Density of states near the Fermi level and mean nearest-neighbour distance of crystals of space group I4/mmm that contain platinum

We calculate the density of states near the Fermi level and mean nearest-neighbour distance of 8 crystals of space group I4/mmm that contain platinum. We use PBEsol and run the calculations in GPAW. The table below shows the results.

| crystal | DOS within 0.2 eV of the Fermi level (states/eV per atom) | mean nearest-neighbour distance (Å) |
|---|---|---|
| Ag2PtH4 | 0.1 | 1.852 |
| BaPt2B2 | 0.3 | 2.409 |
| Cu2Pt | 0.4 | 2.517 |
| MnFe2Pt | 0.9 | 2.542 |
| AlPt2 | 0.4 | 2.590 |
| Fe2PdPt | 0.6 | 2.654 |
| VPt8 | 1.0 | 2.696 |
| CuPt3 | 1.2 | 2.720 |

- Ag2PtH4 shows the lowest density of states near the Fermi level, 0.1 states/eV per atom. CuPt3 shows the highest, 1.2 states/eV per atom.
- The mean nearest-neighbour distance and the density of states near the Fermi level tend to rise together. A larger mean nearest-neighbour distance usually goes with a higher density of states near the Fermi level.
- An exception is AlPt2 against MnFe2Pt: AlPt2 has the larger mean nearest-neighbour distance of the two (2.590 Å against 2.542 Å), yet its density of states near the Fermi level of 0.4 states/eV per atom is lower than that of MnFe2Pt (0.9 states/eV per atom).